## Density, volume per atom and density of states at the Fermi level in crystals of space group P4/mmm, calculated values

This table covers 7 crystals of space group P4/mmm. It shows the density, volume per atom and density of states at the Fermi level of each. The values were computed with PBE, using SIESTA 5.4.2. Some of these crystals exist only on paper. Whether all of them can be made is not shown by such calculations.

```
crystal    density (g/cm³)  volume per atom (Å³)  DOS at the Fermi level (states/eV per atom)
BaSnSO2              5.666                 18.76                                        0.175
BaSnTeO2             5.968                 23.13                                        0.385
BaSnSeO2             6.012                 20.27                                        0.247
YInN2                6.761                 14.23                                        0.034
Al2NiRu              6.854                 12.95                                        0.362
La2AlRuO6            6.975                 11.95                                        0.337
TiAlBi2O6            8.272                 11.82                                        0.304
```

The density and the density of states at the Fermi level seem unrelated in this set. Only one element differs along BaSnSO2 0.175 states/eV per atom, BaSnSeO2 0.247 states/eV per atom, BaSnTeO2 0.385 states/eV per atom. It moves down the periodic table within its group. The density of states at the Fermi level goes up each time.